Degree of spin polarisation near the Fermi level, maximum atomic spin moment and density of states near the Fermi level of crystals of two elements

For this table we took 7 crystals of two elements and ran MS2 calculations in VASP 6.6.1 to get their degree of spin polarisation near the Fermi level, maximum atomic spin moment and density of states near the Fermi level. The structures we used had already been relaxed with r2SCAN, a different method from the one used here. Mean atomic mass was taken straight from the formula rather than from the calculations.

<table>
<tr><th>crystal</th><th>degree of spin polarisation (%)</th><th>max. spin moment of an atom (μB)</th><th>DOS within 0.2 eV of the Fermi level (states/eV per atom)</th><th>mean atomic mass (u)</th></tr>
<tr><td>FeTe (NiAs type)</td><td>36.0</td><td>2.4</td><td>1.006</td><td>91.7</td></tr>
<tr><td>TiHg (P4/nmm)</td><td>52.8</td><td>0.4</td><td>0.749</td><td>124.2</td></tr>
<tr><td>Ag2Mo (Immm)</td><td>14.4</td><td>0.6</td><td>0.711</td><td>103.9</td></tr>
<tr><td>FeNi3 (Cu3Au type)</td><td>56.9</td><td>3.1</td><td>0.620</td><td>58.0</td></tr>
<tr><td>VO2 (P4_2/mnm)</td><td>100.0</td><td>1.1</td><td>0.367</td><td>27.6</td></tr>
<tr><td>VO2 (rutile)</td><td>100.0</td><td>1.1</td><td>0.361</td><td>27.6</td></tr>
<tr><td>MoO2 (P4_2/mnm)</td><td>99.8</td><td>1.8</td><td>0.175</td><td>42.6</td></tr>
</table>

There was a rough trend the other way round: a higher mean atomic mass tended to come with a lower degree of spin polarisation near the Fermi level. An exception we marked was TiHg. Its mean atomic mass of 124.2 u was higher than the 91.7 u of FeTe, but its degree of spin polarisation near the Fermi level of 52.8 % came out higher than the 36.0 % of FeTe. Among the 3 crystals that contain oxygen, the average degree of spin polarisation near the Fermi level was 99.9 %, against 40.0 % among all the others.